## The density of states near the Fermi level and work function of films that contain iridium

Using the unnamed code and the r2SCAN method, we computed the density of states near the Fermi level and work function for 10 films that contain iridium, and the table gathers them in one place. The atomic positions and cell shapes come from an earlier relaxation with PBEsol, a different method from the one used for the values themselves.

| crystal | crystal structure | film | DOS within 0.2 eV of the Fermi level (states/eV per atom) | work function (eV) |
|---|---|---|---|---|
| LaIrP(110) | I4_1md | 4.4 Å | 0.564 | 2.82 |
| Ga3Ir(100) | P4_2/mnm | 6.5 Å | 0.414 | 4.30 |
| Mn2PtIr(001) | C2/m | 4.3 Å | 0.844 | 4.63 |
| Mn2IrGe(110) | F-43m | 6.2 Å | 0.438 | 4.67 |
| Ni2PtIrSi4(010) | – | 12 Å, Ir at the surface | 0.330 | 4.81 |
| ZnAlIr4B4(110) | C2/m | 11.3 Å | 0.444 | 4.86 |
| Ni3IrSi4(001) | – | 9 Å, Ir at the surface | 0.407 | 4.90 |
| NiIr2Si6(100) | I4/mmm | 5.9 Å | 0.343 | 4.91 |
| NiPd2IrGe2(100) | P4/nmm | 3.7 Å | 0.669 | 4.94 |
| VIr3(100) | I4/mmm | 5.7 Å | 1.240 | 5.05 |

Of all the crystals in the table, VIr3(100) has the largest work function, at 5.05 eV, and LaIrP(110) has the smallest, at 2.82 eV. In this table, the work function and the density of states near the Fermi level show no clear relation to each other.